## Calculated values of maximum atomic spin moment and gap between filled and empty levels for point defects in crystals that contain tantalum

For 14 point defects in crystals that contain tantalum, the maximum atomic spin moment and gap between filled and empty levels were calculated with mBJ using VASP. The results are given in the table below. Prior to these calculations, the structures were relaxed with r2SCAN.

```
crystal      crystal structure                                     defect  max. spin moment of an atom (μB)  gap between filled and empty levels (eV)
Ta2O5                     C2/c  O vacancy (site 2 of 3), cell of 27 atoms                              0.00                                       1.4
LaYTa2O8                    C2          Cu interstitial, cell of 25 atoms                              0.12                                       0.6
Li2TaSbO6                   R3                 Ti-doped, cell of 40 atoms                              0.30                                       0.0
LuScTa2O8                   P2                 Zr-doped, cell of 24 atoms                              0.40                                       0.2
CaTaAlO5                  C2/c                 Hg-doped, cell of 32 atoms                              0.40                                       0.8
TaNb3Al4O16               Immm                 Ge-doped, cell of 24 atoms                              0.46                                       0.9
La2TaNbO8                   P2          Ta interstitial, cell of 25 atoms                              0.54                                       0.3
Y2TaNbO8                    P2                                    6.25% N                              0.56                                       2.7
YTaO4                     P2/c         Y-on-Ta antisite, cell of 24 atoms                              0.71                                       2.6
KTaO3         cubic perovskite                                    16.7% N                              0.75                                       0.0
TaPO5                     C2/c                 Sn-doped, cell of 28 atoms                              0.78                                       4.1
LiTaO3                     R3c               Ta vacancy, cell of 39 atoms                              0.98                                       0.0
LuYTa2O8                    C2                 Ir-doped, cell of 24 atoms                              1.20                                       0.9
Sc2TaNbO8                   P2          Nb interstitial, cell of 25 atoms                              1.58                                       0.7
```

Within this table, the maximum atomic spin moment could not be predicted from the gap between filled and empty levels. The maximum atomic spin moment ranged from 0.00 μB for the O vacancy in Ta2O5 to 1.58 μB for the Nb interstitial in Sc2TaNbO8.